# Crystals of space group Pmn2_1 compared by formation energy and mean nearest-neighbour distance

We calculated the formation energy and mean nearest-neighbour distance of 20 crystals of space group Pmn2_1 with PBEsol, using GPAW, and collect the values below.

| crystal | formation energy (eV/atom) | mean nearest-neighbour distance (Å) |
|---|---|---|
| LaNbO4 | -2.9878 | 2.019 |
| CoCuSi2 | -0.2854 | 2.276 |
| Cd2SeS | -0.5992 | 2.546 |
| GePbSeS | -0.3839 | 2.687 |
| CuAgAs2S2 | -0.1151 | 2.301 |
| TaBiTe4 | -0.1652 | 2.811 |
| YNbO4 | -3.0829 | 1.986 |
| SiGeO4 | -2.2193 | 1.821 |
| In6FeOs | 0.0141 | 2.608 |
| ScNbO4 | -3.0558 | 1.956 |
| CdCu2SiO4 | -1.3467 | 1.803 |
| PdPtSi2 | -0.6732 | 2.428 |
| Ge2SnPb | 0.1487 | 2.668 |
| Co2SiGe | -0.4321 | 2.290 |
| TiNbO4 | -2.8693 | 1.970 |
| Pt4Si3Ge | -0.6558 | 2.428 |
| Ga6CoIr | -0.3426 | 2.383 |
| ZrTaSi2 | -0.7499 | 2.535 |
| Ag3PS4 | -0.1974 | 2.224 |
| NiPdGe | -0.3882 | 2.436 |

Of all entries, TaBiTe4 has the largest mean nearest-neighbour distance, 2.811 Å, and CdCu2SiO4 the smallest, 1.803 Å. The formation energy and the mean nearest-neighbour distance tend to move together. Where the formation energy is higher, the mean nearest-neighbour distance is mostly larger too. Compare Ag3PS4 and ZrTaSi2: the formation energy is -0.1974 eV/atom for Ag3PS4 and -0.7499 eV/atom for ZrTaSi2, while the mean nearest-neighbour distance is 2.224 Å and 2.535 Å. Against the tendency, the mean nearest-neighbour distance of Ag3PS4 is smaller. The series ScNbO4 1.956 Å, YNbO4 1.986 Å, LaNbO4 2.019 Å replaces one element by the next heavier one in its group. The mean nearest-neighbour distance grows each time.